Sheets that contain sulfur: band gap and layer spacing

The table below lists the band gap and layer spacing of 10 sheets that contain sulfur, as calculated with rVV10 in the unnamed plane-wave code.

| crystal | form | band gap (eV) | layer spacing (Å) |
|---|---|---|---|
| W2MoS6 | 2 layers | 1.2 | 6.23 |
| CoC2S2N2 | 2 layers | 0.0 | 5.73 |
| CdSnSeS | 3 layers | 0.5 | 7.92 |
| ReMoSeS3 | 3 layers | 0.0 | 6.31 |
| Mo2Te3S | 2 layers | 0.6 | 7.06 |
| SiS2 | 2 layers | 1.4 | 5.86 |
| Ga4Se3S | 4 layers | 0.8 | 7.91 |
| V2Pd3S8 | 2 layers | 1.3 | 6.61 |
| GeS | 5 layers | 1.4 | 5.39 |
| PdS2 | 4 layers | 0.2 | 3.79 |

The values of the layer spacing and of the band gap appear largely unrelated in the present selection. A mean layer spacing of 7.38 Å is found for the 3 entries that contain selenium, compared with 5.81 Å for the rest of the table.